# Point defects in crystals that contain molybdenum and their density of states near the Fermi level, distance to the site's neighbours and change in volume per atom

The table lists the density of states near the Fermi level, distance to the site's neighbours and change in volume per atom of 19 point defects in crystals that contain molybdenum. All values were calculated with PBE in VASP.

| crystal | crystal structure | defect | DOS within 0.4 eV of the Fermi level (states/eV per atom) | mean distance to neighbours (Å) | change in volume (%) |
|---|---|---|---|---|---|
| HfMoC | P3m1 | N-doped, cell of 27 atoms | 0.553 | 2.196 | -0.273 |
| WMoN2 | Pmm2 | 6.25% S | 0.552 | 2.346 | 2.755 |
| Co6WMo | P-6m2 | 8.33% Ni | 0.919 | 2.538 | 0.183 |
| MoP | WC type | Te-doped, cell of 36 atoms | 0.406 | 2.609 | 2.213 |
| HfTi2MoN4 | P3m1 | Nb-doped, cell of 32 atoms | 0.496 | 2.234 | -0.564 |
| W3MoB8 | P3m1 | 3.12% O | 0.308 | 2.065 | 0.815 |
| VMoC | Cm | 25% Nb, +1% biaxial strain in the (11-20) plane | 0.498 | 2.133 | 1.677 |
| Mo | bcc | Pb-doped, cell of 32 atoms | 0.636 | 2.847 | 1.375 |
| W3MoSi8 | Pmmm | Al-doped, cell of 24 atoms | 0.179 | 2.649 | 0.637 |
| Ta2AlMoN2 | P4mm | S-doped, cell of 24 atoms | 0.456 | 2.438 | 3.967 |
| CuIrMo6 | P4/mmm | 4.17% W | 0.851 | 2.795 | 0.049 |
| TiNb2Mo2N5 | P3m1 | 25% V | 0.343 | 2.123 | -1.410 |
| W2MoSi6 | Immm | 16.7% Ge | 0.156 | 2.676 | 2.130 |
| WMo7N8 | P-6m2 | 14.3% Bi | 0.336 | 2.793 | 8.997 |
| TaWMo2P4 | Pmm2 | 25% As, −0.8% biaxial strain in the (001) plane | 0.381 | 2.557 | 2.263 |
| Ta2WMoN4 | P-6m2 | Nb-doped, cell of 32 atoms | 0.315 | 2.183 | 0.300 |
| WMo3N4 | P-3m1 | Bi-doped, cell of 32 atoms | 0.413 | 2.442 | 3.572 |
| TiMo3CN3 | P3m1 | 16.7% W | 0.499 | 2.132 | 0.358 |
| Al5Mo | R-3c | 12.5% W | 0.249 | 2.793 | -0.009 |

In this set, the change in volume per atom does not follow the density of states near the Fermi level in any clear way. The density of states near the Fermi level is highest for Co6WMo with 8.33% Ni and lowest for W2MoSi6 with 16.7% Ge.